# Computed maximum gap near the Fermi level and distance to the site's neighbours for germanium-doped crystals that contain oxygen

Below are calculated values for 14 germanium-doped crystals that contain oxygen. The table gives the maximum gap near the Fermi level and distance to the site's neighbours, computed with HSE06 in the unnamed code.

| crystal | crystal structure | defect | max. gap near the Fermi level (eV) | mean distance to neighbours (Å) |
|---|---|---|---|---|
| Y2Si2O7 | P2_1/m | Ge-doped, cell of 44 atoms | 6.7 | 1.7405 |
| ZrSiO4 | I4_1/a | Ge-doped, cell of 48 atoms | 6.0 | 1.7501 |
| Ba3SiO5 | I4/mcm | Ge-doped, cell of 72 atoms | 5.0 | 1.7518 |
| Sr4SnO6 | R-3c | Ge-doped, cell of 44 atoms | 4.6 | 1.9577 |
| Sr2SnO4 | Cmce | Ge-doped, cell of 28 atoms | 4.6 | 1.9215 |
| KPH2O4 | Fdd2 | Ge-doped, cell of 32 atoms | 4.3 | 1.7523 |
| AlBiO3 | R3c | Ge-doped, cell of 40 atoms | 4.0 | 1.8989 |
| NbInO4 | P2/c | Ge-doped, cell of 24 atoms | 3.8 | 2.0465 |
| YAl3B4O12 | R32 | Ge-doped, cell of 40 atoms | 2.7 | 1.7333 |
| SiO2 | P3_221 | Ge-doped, cell of 27 atoms | 2.3 | 2.3858 |
| ZrO2 | P2_1/c | Ge-doped, cell of 24 atoms | 2.3 | 2.3540 |
| Cd2SnO4 | Pbam | Ge-doped, cell of 28 atoms | 2.1 | 1.9454 |
| MoBi6O12 | R-3 | Ge-doped, cell of 57 atoms | 1.9 | 2.4467 |
| PbTiO3 | P4mm | Ge-doped, cell of 30 atoms | 0.9 | 2.4369 |

As a tendency, the maximum gap near the Fermi level is smaller in crystals whose distance to the site's neighbours is larger. Ge-doped Sr4SnO6 and Ge-doped YAl3B4O12 break the tendency. With 1.9577 Å, Ge-doped Sr4SnO6 has a larger distance to the site's neighbours than Ge-doped YAl3B4O12, which has 1.7333 Å. Yet the maximum gap near the Fermi level of Ge-doped Sr4SnO6, 4.6 eV, is larger than that of Ge-doped YAl3B4O12, 2.7 eV. The 4 crystals that contain silicon have a mean maximum gap near the Fermi level of 5.0 eV. The others have a mean of 3.1 eV.